The mean nearest-neighbour distance, density and formation energy given here for 8 crystals that contain tellurium came from rev-vdW-DF2 calculations run in VASP.

```
crystal,structure,mean nearest-neighbour distance (Å),density (g/cm³),formation energy (eV/atom)
HfPt2SnTe8,P2/m,2.77,8.3,-0.352
Bi4Te4SO,P2/m,2.89,7.8,-0.368
TiWMo2Te8,Pmm2,2.74,7.8,-0.268
AuGe2SbTe5,P3m1,2.94,7.4,-0.049
NbRhTe2Se2,Pm,2.60,7.1,-0.534
Zr2Te2SeS,P3m1,2.72,5.6,-1.214
Mn2TeSeS2,Pm,2.39,5.3,-0.509
Te2S,Fmm2,2.49,5.2,0.132
```

In most pairs of crystals, the one with the higher density also had the larger mean nearest-neighbour distance. Not every pair followed it. HfPt2SnTe8 had a higher density than AuGe2SbTe5 (8.3 g/cm³ against 7.4 g/cm³), but a mean nearest-neighbour distance of 2.77 Å, which was smaller than the 2.94 Å of AuGe2SbTe5. The mean nearest-neighbour distance was largest for AuGe2SbTe5 and smallest for Mn2TeSeS2, with values of 2.94 Å and 2.39 Å.